Computed density of states near the Fermi level and mean nearest-neighbour distance of crystals that contain nitrogen

The density of states near the Fermi level and mean nearest-neighbour distance shown here were obtained from PBEsol calculations in Quantum ESPRESSO 7.5 for 12 crystals that contain nitrogen. Unlike the other columns, the mean atomic mass did not come from the calculations, since it follows from the formula alone.

```
crystal,structure,mean atomic mass (u),DOS within 0.2 eV of the Fermi level (states/eV per atom),mean nearest-neighbour distance (Å)
AlBSbN,P3m1,43.4,0.11,1.849
GaIn2As2N,P3m1,77.2,0.11,2.291
ZrHf2C2N,P-3m1,81.0,0.16,2.275
Ge3N2,R3m,49.2,0.23,2.108
ZrHfTiN3,I4mm,59.9,0.34,2.169
HfTiCrN3,P3m1,53.4,0.37,2.111
ZrTi3N4,C2/m,36.4,0.40,2.096
Zr3Mo2N5,R-3m,53.6,0.49,2.210
TiNbN2,R3m,42.2,0.54,1.983
CrAlW2N2,P4mm,79.1,0.60,2.162
Ti2Mo2CN,Cmmm,52.3,0.71,2.059
RuMoN,P4/nmm,70.3,0.84,2.000
```

When the crystals were compared, those with a higher mean atomic mass mostly also had a larger mean nearest-neighbour distance. The trend was broken by RuMoN and Ge3N2: although the mean atomic mass of RuMoN (70.3 u) was higher than that of Ge3N2 (49.2 u), its mean nearest-neighbour distance (2.000 Å) was smaller than that of Ge3N2 (2.108 Å). GaIn2As2N came out with the largest mean nearest-neighbour distance, 2.291 Å, and AlBSbN with the smallest mean nearest-neighbour distance, 1.849 Å.